Here 7 crystals of space group Aem2 that contain gallium appear with their volume per atom, band gap and formation energy, each computed with PBE using VASP 6.6.1.

| crystal | volume per atom (Å³) | band gap (eV) | formation energy (eV/atom) |
|---|---|---|---|
| AlGa | 20.040 | 0.00 | 0.0616 |
| GaInAg2Te4 | 33.540 | 0.00 | -0.2569 |
| AlGaIn2N4 | 13.419 | 0.81 | -0.3819 |
| Sc2GaBN4 | 10.917 | 1.48 | -1.0855 |
| AlGa2InP4 | 22.109 | 1.55 | -0.4163 |
| ScAlGaBN4 | 10.245 | 2.81 | -0.9641 |
| Al2GaBN4 | 9.571 | 3.02 | -0.9471 |

The volume per atom and the band gap largely move in opposite directions. AlGa2InP4 and AlGaIn2N4 go against this tendency: AlGa2InP4 has the larger volume per atom (22.109 Å³ against 13.419 Å³), yet its band gap is larger (1.55 eV against 0.81 eV). Averaged over the 3 crystals that contain boron, the band gap is 2.44 eV. The remaining crystals average 0.59 eV.

Compared with measurement, PBE usually underestimates band gaps.